## Crystals that contain cobalt: calculated degree of spin polarisation near the Fermi level, net spin moment per atom and density of states near the Fermi level

For each of 8 crystals that contain cobalt, the workflow calculated the degree of spin polarisation near the Fermi level, net spin moment per atom and density of states near the Fermi level with RPBE, using SIESTA. The results are collected in the following table. The structures used here were relaxed beforehand with PBE, a separate method from the one used for the properties.

```
crystal,structure,degree of spin polarisation (%),net moment per atom (μB),DOS within 0.2 eV of the Fermi level (states/eV per atom)
Al2CoCu,P-6m2,7,0.21,0.5
Co3Mo,P6_3/mmc,11,0.24,0.7
Co2NiMo,Pmm2,21,0.57,1.2
FeCoNi3Pt3,P-4m2,72,1.05,1.1
CoPd,P3m1,67,1.07,1.2
Fe2CoPd,R3m,63,1.90,0.8
Fe2CoPd,P4/mmm,57,1.96,0.6
Fe3Co2Ni,Cmmm,69,2.10,0.9
```

As a broad tendency, the crystals with a higher degree of spin polarisation near the Fermi level are also the ones with a larger net spin moment per atom, though not in every case. The tendency does not hold for FeCoNi3Pt3 and Fe2CoPd (P4/mmm). Here the crystal with the higher degree of spin polarisation near the Fermi level is FeCoNi3Pt3 (72 % against 57 %), but the net spin moment per atom of FeCoNi3Pt3 (1.05 μB) is smaller than that of Fe2CoPd (P4/mmm) (1.96 μB).